# Elastic constant C11, elastic constant C12 and elastic constant C44 across crystals of four elements

I ran MACE-MPA-0 calculations in MACE for 15 crystals of four elements. The table gives their elastic constant C11, elastic constant C12 and elastic constant C44.

```
crystal      structure  C11 (GPa)  C12 (GPa)  C44 (GPa)
RbScNiN2         P-4m2         50       88.1       5.68
La2AlRuO6          R-3        254      152.2      56.15
BaSc2B2O7          R32        113       53.3       9.10
K2NbBiO6            R3        136       69.6      20.01
TiAlCuPt         F-43m        172      160.1      96.87
TlCdSbS            R3m         58       32.3      11.51
NaLiIn2O2       P4/mmm        111       29.2      26.47
Sr3HfSn2O9      P4/mmm        292       72.3      77.89
AlIn3Cd2O8        R-3m        215      106.2      45.16
GaCd2AgSe4       I-42m         55       37.5      19.69
Hf4Zn3SnO12       Im-3        346      111.6      61.76
Cu2HgSiSe4       I-42m         76       52.4      29.12
Mn6AlAuC2       P4/mmm        274       93.1      82.17
NbSi2BiO8        I-4m2        273       74.3      56.57
Li2ZnSeO        P4/mmm        112       28.9      50.20
```

For elastic constant C11, Hf4Zn3SnO12 is at the top with 346 GPa. RbScNiN2 is at the bottom with 50 GPa. Crystals with a higher elastic constant C11 mostly have a higher elastic constant C44 as well. It is a tendency, not a strict rule. BaSc2B2O7 is one case that doesn't fit. Its elastic constant C11 of 113 GPa is higher than the 76 GPa of Cu2HgSiSe4. Its elastic constant C44 of 9.10 GPa is lower than the 29.12 GPa of Cu2HgSiSe4. Averaged over the 3 crystals that contain selenium, the elastic constant C11 is 81 GPa. For the rest it is 191 GPa.